## Calculated formation energy and volume per atom of crystals of space group P3m1

So far, 11 crystals of space group P3m1 have been calculated with PBEsol in VASP 6.6.1, and their formation energy and volume per atom are listed in the table.

| crystal | formation energy (eV/atom) | volume per atom (Å³) |
|---|---|---|
| Cd3Hg3Te5Se | -0.2683 | 33.445 |
| Si3SnC4 | 0.1126 | 11.668 |
| ScAlAs2 | -0.5678 | 25.407 |
| InNi2CuSb | -0.1488 | 15.575 |
| Cd4Hg2SeS5 | -0.4560 | 25.589 |
| AlGa7Sb8 | -0.1058 | 28.643 |
| Zn2Hg2TeSe2S | -0.3508 | 26.032 |
| TaW2Mo2C5 | -0.2353 | 10.449 |
| Al2Ga6As7N | -0.2666 | 21.258 |
| In3Ag5Au4 | -0.1133 | 17.886 |
| TiNi3PtSi | -0.5017 | 12.380 |

No clear connection between formation energy and volume per atom appears in these results. Although Cd3Hg3Te5Se and Al2Ga6As7N have nearly the same formation energy (-0.2683 eV/atom and -0.2666 eV/atom), their volumes per atom differ clearly, at 33.445 Å³ and 21.258 Å³. The highest formation energy in the table belongs to Si3SnC4, at 0.1126 eV/atom, and the lowest to ScAlAs2, at -0.5678 eV/atom.